The following table holds calculated formation energy, mean nearest-neighbour distance and minimum optical phonon frequency for 13 crystals of space group P-62m. The calculations used PET-OMat-S and were run in UPET.

```
crystal      formation energy (eV/atom)  mean nearest-neighbour distance (Å)  min. optical phonon at Γ (cm⁻¹)
Ti3P2S3                          -0.883                                 2.44                               42
Sc3Al3Ga2Pt                      -0.829                                 2.68                              111
NbCoSi                           -0.624                                 2.45                               97
ZrHfAl2Au2                       -0.613                                 2.70                               75
Ti3V3Si2Ge                       -0.547                                 2.54                              142
CrFeCo2P2                        -0.547                                 2.23                              128
NbMoSi                           -0.535                                 2.58                               80
CrFePd2P2                        -0.288                                 2.41                              -39
Co2NiIrAs2                       -0.043                                 2.36                              -30
Mg10InPb                         -0.027                                 3.19                               43
Sn3P2S3                           0.252                                 2.62                             -101
FeAuP                             0.283                                 2.36                             -129
Ga6Si2B                           0.335                                 2.60                              -44
```

A higher formation energy is, for the most part, accompanied by a lower minimum optical phonon frequency. Ti3V3Si2Ge and Ti3P2S3 go against this tendency: Ti3V3Si2Ge has the higher formation energy of the two (-0.547 eV/atom against -0.883 eV/atom), yet its minimum optical phonon frequency, 142 cm⁻¹, is higher than that of Ti3P2S3, 42 cm⁻¹.

In the table, an imaginary phonon frequency is given as a negative number. A mode of this kind means that the structure, as given, is unstable. These calculations leave open whether all the crystals can be made, and a number of them exist only on paper.